This table holds calculated mean nearest-neighbour distance and surface energy for 14 films that contain cadmium. The calculations used Stillinger-Weber as implemented in LAMMPS.

| crystal | crystal structure | film | mean nearest-neighbour distance (Å) | surface energy (J/m²) |
|---|---|---|---|---|
| Zn2CdS3(100) | Cmc2_1 | 5.9 Å | 2.3740 | 1.128 |
| Zn3Cd2SeS4(11-20) | R3m | 7.9 Å | 2.4066 | 0.990 |
| Cd6TeS5(100) | C2 | 12.6 Å | 2.5489 | 0.872 |
| ZnCd2Se2S(010) | Cm | 8.4 Å | 2.4553 | 0.871 |
| Cd3SeS2(100) | Imm2 | 8.4 Å | 2.5434 | 0.866 |
| Zn3Cd3TeSe3S2(10-10) | P31m | 12.6 Å | 2.4636 | 0.862 |
| Cd5Se2S3(100) | I-4m2 | 8.4 Å | 2.5513 | 0.855 |
| CdHgS2(11-20) | P3m1 | 8.4 Å | 2.5288 | 0.790 |
| Zn2Cd3TeSe4(010) | Cm | 8.6 Å | 2.5401 | 0.783 |
| CdHgSeS(11-20) | R3m | 8.5 Å | 2.5502 | 0.716 |
| Cd2TeSe(100) | Pmn2_1 | 8.9 Å | 2.6677 | 0.660 |
| ZnCdTe2(11-20) | R3m | 9.0 Å | 2.6811 | 0.630 |
| Cd2Hg2Te3Se(11-20) | R3m | 11.6 Å | 2.7313 | 0.514 |
| HgCdTe2(11-20) | R3m | 9.4 Å | 2.7990 | 0.505 |

The highest surface energy belongs to Zn2CdS3(100), at 1.128 J/m². The lowest surface energy belongs to HgCdTe2(11-20), at 0.505 J/m². A higher surface energy mostly goes with a smaller mean nearest-neighbour distance in this table. Cd6TeS5(100) has a higher surface energy than Zn3Cd3TeSe3S2(10-10) (0.872 J/m² against 0.862 J/m²). Its mean nearest-neighbour distance is nevertheless larger: 2.5489 Å against 2.4636 Å. Cd3SeS2(100) and CdHgS2(11-20) also go against the tendency. The surface energy of Cd3SeS2(100) is higher (0.866 J/m² vs. 0.790 J/m²), but its mean nearest-neighbour distance (2.5434 Å) is larger than that of CdHgS2(11-20) (2.5288 Å). Of the listed crystals, 9 contain sulfur. Their mean surface energy is 0.883 J/m², against 0.618 J/m² for the remainder.